Using Quantum ESPRESSO 7.5, the density and band gap were calculated at the PBE+D3 level for 14 crystals that contain chlorine, and the values are summarised in the following table. The band gaps obtained with PBE+D3 generally underestimate those found by experiment.

```
crystal,structure,density (g/cm³),band gap (eV)
CuCl,wurtzite,4.29,0.63
Cs2Sn2Br3Cl3,P-4m2,3.75,0.70
AgCl,rock salt,5.64,0.91
CsKAgSbCl6,F-43m,3.35,1.29
Cs2AgSbCl6,Fm-3m,3.75,1.35
Ca3PCl3,Pm-3m,2.36,1.79
BiClO,P4/nmm,7.55,2.62
CdCl2,R-3m,3.97,3.43
BaLiCl3,cubic perovskite,3.60,4.32
KCl,rock salt,1.91,5.05
NaCl,rock salt,2.14,5.07
MgCl2,R-3m,2.32,5.49
LiCl,wurtzite,1.76,6.10
LiCl,rock salt,2.14,6.48
```

At 7.55 g/cm³, the density of BiClO is the highest in the set. The lowest value, 1.76 g/cm³, belongs to LiCl (wurtzite). In general, the band gap tends to be smaller where the density is higher. This tendency is not without exceptions. BiClO has a higher density than Cs2Sn2Br3Cl3 (7.55 g/cm³ against 3.75 g/cm³), yet its band gap is larger (2.62 eV against 0.70 eV). CdCl2 also departs from the trend when compared with CsKAgSbCl6, as it combines a higher density (3.97 g/cm³ versus 3.35 g/cm³) with a larger band gap (3.43 eV versus 1.29 eV). With densities of 2.36 g/cm³ and 2.32 g/cm³, Ca3PCl3 and MgCl2 are nearly matched, but the band gap of Ca3PCl3 is 1.79 eV and that of MgCl2 is 5.49 eV.